For 7 films with (010) faces, VASP calculations at the PBE level give the surface energy, density of states near the Fermi level and work function shown below.

```
crystal,crystal structure,film,surface energy (J/m²),DOS within 0.2 eV of the Fermi level (states/eV per atom),work function (eV)
TiVCo2Si2(010),P2_1/m,5.5 Å,2.718,1.325,4.65
Ta3CN2(010),Ama2,13.6 Å,3.353,0.380,4.62
TiAl6Mo(010),C2/m,7.6 Å,1.823,0.648,4.39
CoAuSi2(010),Pmc2_1,12.0 Å,1.347,0.582,4.35
HfTiC2(010),Pmmn,9.1 Å,1.623,0.158,4.15
ZrTa2C3(010),Immm,6.8 Å,1.469,0.216,3.33
LaNiC2(010),Amm2,4.6 Å,1.532,0.740,3.31
```

As work function rises, surface energy mostly rises too. Compare CoAuSi2(010) with LaNiC2(010). With 4.35 eV, CoAuSi2(010) has the larger work function (against 3.31 eV), yet its surface energy of 1.347 J/m² is lower than the 1.532 J/m² of LaNiC2(010). Of all entries, Ta3CN2(010) has the highest surface energy (3.353 J/m²) and CoAuSi2(010) the lowest (1.347 J/m²).